Let's look at 7 crystals of three elements. We use SIESTA 5.4.2 with BLYP+D3 to calculate their band gaps, and the table sums them up. We don't relax the structures in these runs. That step uses PBEsol, a different method, and happens first. The mean atomic mass in the table doesn't come from the calculations. We get it straight from the formula.

```json
[
  {"crystal": "BaGa2As2", "structure": "P2_1/c", "band gap (eV)": 1.39, "mean atomic mass (u)": 85.32},
  {"crystal": "Ga3AlAs4", "structure": "Pm", "band gap (eV)": 0.65, "mean atomic mass (u)": 66.98},
  {"crystal": "Al3GaSb4", "structure": "R3m", "band gap (eV)": 0.62, "mean atomic mass (u)": 79.71},
  {"crystal": "GeSiC2", "structure": "R3m", "band gap (eV)": 1.73, "mean atomic mass (u)": 31.18},
  {"crystal": "Ga3AlN4", "structure": "P3m1", "band gap (eV)": 2.52, "mean atomic mass (u)": 36.52},
  {"crystal": "Al5In3Sb8", "structure": "Cm", "band gap (eV)": 0.81, "mean atomic mass (u)": 90.84},
  {"crystal": "Al5In3P8", "structure": "Cm", "band gap (eV)": 1.68, "mean atomic mass (u)": 45.45}
]
```

Ga3AlN4 has the largest band gap in the table, 2.52 eV, and Al3GaSb4 has the smallest, 0.62 eV. If we compare any two crystals, the one with the larger band gap most often has the lower mean atomic mass. One exception shows up with BaGa2As2 and Ga3AlAs4: BaGa2As2 has the larger band gap (1.39 eV against 0.65 eV), and still its mean atomic mass is higher, 85.32 u against 66.98 u.